The following table gives calculated values of Debye temperature, bulk modulus, Poisson's ratio and shear modulus for 6 crystals of space group Im-3m that contain oxygen. All calculations used rigid-ion Morse and were run in LAMMPS 22 Jul 2025.

| crystal | elastic Debye temperature (K) | bulk modulus (GPa) | Poisson's ratio | shear modulus (GPa) |
|---|---|---|---|---|
| Ba3SrSn4O12 | 498.2 | 154 | 0.252 | 91.47 |
| BaSr3Sn4O12 | 518.0 | 155 | 0.254 | 91.07 |
| Ba4TiSn3O12 | 501.7 | 156 | 0.255 | 91.40 |
| Ba4ZrSn3O12 | 504.6 | 160 | 0.252 | 94.88 |
| Sr4ZrTi3O12 | 617.3 | 171 | 0.263 | 96.37 |
| Ba3SrZr4O12 | 559.4 | 180 | 0.262 | 102.33 |

The bulk modulus and the shear modulus tend to rise together: where the bulk modulus is higher, the shear modulus is usually higher too. An exception: BaSr3Sn4O12 has a higher bulk modulus than Ba3SrSn4O12 (155 GPa and 154 GPa), but the shear modulus of BaSr3Sn4O12, 91.07 GPa, is lower than that of Ba3SrSn4O12, 91.47 GPa. Averaged over the 3 crystals that contain zirconium, the bulk modulus is 170 GPa, compared with 155 GPa for the remaining crystals. Reading down the bulk modulus column, the highest value is that of Ba3SrZr4O12, 180 GPa, and the lowest value is that of Ba3SrSn4O12, 154 GPa.